We calculated the lattice parameter a, minimum optical phonon frequency and density for 10 crystals of space group Imm2 that contain nitrogen with PET-MAD-S 1.6+D3(BJ) in UPET. The results are given in the table.

\begin{tabular}{lrrr}
\hline
crystal & a (Å) & min. optical phonon at Γ (cm⁻¹) & density (g/cm³) \\
\hline
In7P6N & 4.0548 & 43 & 5.03 \\
InB3N4 & 2.6733 & -319 & 3.63 \\
Y2Sc3Ga2N7 & 3.1823 & -140 & 5.58 \\
YSc2Ga2N5 & 3.1394 & -123 & 5.72 \\
YScGaN3 & 3.1868 & -150 & 5.76 \\
AgNO2 & 3.1507 & 58 & 4.92 \\
LuScInN3 & 3.2657 & 120 & 8.52 \\
GaB3N4 & 2.6461 & -239 & 3.03 \\
Y2Sc3In2N7 & 3.2861 & 93 & 6.06 \\
Y2Sc3Al2N7 & 3.1330 & -220 & 4.84 \\
\hline
\end{tabular}

The highest minimum optical phonon frequency in the table belonged to LuScInN3, at 120 cm⁻¹, while InB3N4 had the lowest minimum optical phonon frequency, at -319 cm⁻¹. On the whole, the minimum optical phonon frequency was higher where the lattice parameter a was larger. One exception was In7P6N. Its lattice parameter a of 4.0548 Å was larger than the 3.2657 Å of LuScInN3, but its minimum optical phonon frequency of 43 cm⁻¹ was lower than the 120 cm⁻¹ of LuScInN3. Although their lattice parameters a were close (3.1507 Å for AgNO2, 3.1330 Å for Y2Sc3Al2N7), the minimum optical phonon frequencies differed clearly: 58 cm⁻¹ against -220 cm⁻¹. Along the series Y2Sc3Al2N7 -220 cm⁻¹, Y2Sc3Ga2N7 -140 cm⁻¹, Y2Sc3In2N7 93 cm⁻¹, where one element moved down its group, the minimum optical phonon frequency grew steadily. Where the table listed a negative phonon frequency, that frequency was in fact imaginary, and so the structure was not stable in the form that was computed.